Films that contain cobalt compared by density of states near the Fermi level and maximum atomic spin moment

This brief covers 9 films that contain cobalt. For each, it gives density of states near the Fermi level and maximum atomic spin moment. The values come from LDA (VWN) calculations run in FLEUR. All crystal structures come from an earlier relaxation with PBE.

\begin{tabular}{lrrrr}
\hline
crystal & crystal structure & film & DOS within 0.2 eV of the Fermi level (states/eV per atom) & max. spin moment of an atom (μB) \\
\hline
FeCo(110) & CsCl type & 12.1 Å & 0.748 & 2.8 \\
Fe2CoRh(001) & Cmcm & 8.3 Å & 0.844 & 3.0 \\
Fe4Co(001) & I4/mmm & 21.4 Å & 0.953 & 2.9 \\
Fe5Co6Ni9(111) & – & 10 Å, Co at the surface & 1.044 & 2.8 \\
Co4Rh(10-10) & – & 11 Å, Rh at the surface & 1.102 & 1.7 \\
Co2Pd(10-10) & CdI2 type & 11.4 Å & 1.141 & 1.9 \\
Fe3Co2(001) & – & 9 Å, Co at the surface & 1.544 & 2.4 \\
CoRh(11-20) & R-3m & 7.9 Å & 1.601 & 1.9 \\
CoPd3(111) & Cu3Au type & 4.5 Å & 1.643 & 2.2 \\
\hline
\end{tabular}

- Fe2CoRh(001) has the largest maximum atomic spin moment in the table: 3.0 μB. Co4Rh(10-10) has the smallest: 1.7 μB.
- The trend is negative. A higher density of states near the Fermi level usually comes with a smaller maximum atomic spin moment.
- CoPd3(111) and Co4Rh(10-10) form an exception. CoPd3(111) has a higher density of states near the Fermi level (1.643 states/eV per atom against 1.102 states/eV per atom). Its maximum atomic spin moment is larger all the same (2.2 μB against 1.7 μB).
- Mean maximum atomic spin moment: 2.8 μB for the 5 crystals that contain iron, 1.9 μB for all others.